### Computed minimum optical phonon frequency, volume per atom and maximum zone-centre phonon frequency without LO shift, crystals that contain titanium

The minimum optical phonon frequency, volume per atom and maximum zone-centre phonon frequency without LO shift shown here were calculated for 9 crystals that contain titanium with UPET 0.3.1 at the PET-OMat-S level.

| crystal | min. optical phonon at Γ (cm⁻¹) | volume per atom (Å³) | max. phonon at Γ, no LO shift (cm⁻¹) |
|---|---|---|---|
| Hf2TiWO8 (Cmm2) | -343 | 12.13 | 758 |
| TiCo8W3 (P-4m2) | -67 | 12.05 | 390 |
| TiTaPb2O6 (Pmm2) | 13 | 13.21 | 604 |
| TiVSi2 (Cmmm) | 24 | 13.84 | 391 |
| Ti4V2CN (P-3m1) | 45 | 13.15 | 631 |
| HfTiCuAs3 (Pmm2) | 65 | 17.32 | 249 |
| Ti3V3Si2Ge (P-62m) | 142 | 14.80 | 384 |
| ZrTi4N5 (I4/m) | 166 | 10.19 | 591 |
| TiMo3 (P4/mmm) | 174 | 15.72 | 288 |

At 17.32 Å³, the volume per atom of HfTiCuAs3 is the largest in the table. At 10.19 Å³, that of ZrTi4N5 is the smallest. For most crystals, the larger the volume per atom, the lower the maximum zone-centre phonon frequency without LO shift. The trend does not always hold. TiTaPb2O6 has a larger volume per atom than TiCo8W3 (13.21 Å³ against 12.05 Å³), yet its maximum zone-centre phonon frequency without LO shift is higher: 604 cm⁻¹ compared with 390 cm⁻¹. A further case is Hf2TiWO8 against ZrTi4N5. Although Hf2TiWO8 has the larger volume per atom (12.13 Å³ versus 10.19 Å³), its maximum zone-centre phonon frequency without LO shift is higher, at 758 cm⁻¹ compared with 591 cm⁻¹ for ZrTi4N5. The volume per atom hardly separates Hf2TiWO8 (12.13 Å³) from TiCo8W3 (12.05 Å³), while the maximum zone-centre phonon frequency without LO shift does, with 758 cm⁻¹ against 390 cm⁻¹.

Any negative value among the phonon frequencies marks an imaginary mode, which indicates that the structure is not stable in this arrangement.